The table lists the minimum direct gaps of 8 crystals of four elements, calculated with LDA in SIESTA 5.4.2. These calculations started from structures that had already been relaxed with r2SCAN. Unlike the other columns, the mean atomic mass was obtained from the formula alone.

| crystal | structure | minimum direct gap (eV) | mean atomic mass (u) |
|---|---|---|---|
| ZnSn2Pb3Se6 | P4mm | 0.283 | 116.52 |
| AlGa2InAs4 | P-4m2 | 0.340 | 72.62 |
| Sr2HfPbO6 | Pmm2 | 1.097 | 65.69 |
| CdPbTeSe | R3m | 1.113 | 131.55 |
| Hf3SnPb2O9 | P4/mmm | 2.108 | 80.84 |
| ZrHf2TiO8 | P-42m | 3.326 | 52.01 |
| Sc2TaNbO8 | P2 | 3.561 | 40.98 |
| Rb2KInF6 | Fm-3m | 5.201 | 43.88 |

A larger minimum direct gap generally went together with a lower mean atomic mass. CdPbTeSe was an exception when compared with AlGa2InAs4. Its minimum direct gap was larger, 1.113 eV against 0.340 eV, and yet its mean atomic mass was higher, 131.55 u against 72.62 u.